These are calculated values, not measured ones: density, formation energy and mean nearest-neighbour distance for 9 crystals of space group Fm-3m that contain vanadium, computed with PBE using VASP 6.6.1. Unlike the other columns, the mean atomic mass comes from the formula, not from the calculations.

| crystal | mean atomic mass (u) | density (g/cm³) | formation energy (eV/atom) | mean nearest-neighbour distance (Å) |
|---|---|---|---|---|
| Mg7V | 27.63 | 2.12 | 0.170 | 3.13 |
| ZrVF6 | 32.02 | 3.09 | −3.312 | 2.04 |
| Cs2TaVS6 | 69.01 | 4.99 | −0.794 | 2.61 |
| Cs2VTlF6 | 63.51 | 5.12 | −2.676 | 2.32 |
| K2TaVO6 | 40.61 | 5.56 | −2.376 | 2.10 |
| Zr3V | 81.15 | 6.45 | 0.170 | 3.01 |
| ZrV3 | 61.01 | 6.49 | 0.192 | 2.73 |
| NbV3 | 61.43 | 6.96 | 0.046 | 2.67 |
| Nb3V | 82.42 | 8.05 | 0.044 | 2.81 |

There is a tendency for the formation energy to be higher where the mean nearest-neighbour distance is larger. An exception to this is Mg7V compared with ZrV3. Its mean nearest-neighbour distance is larger (3.13 Å against 2.73 Å), and still its formation energy (0.170 eV/atom) is lower than that of ZrV3 (0.192 eV/atom). The mean nearest-neighbour distance ranges from 2.04 Å for ZrVF6 up to 3.13 Å for Mg7V.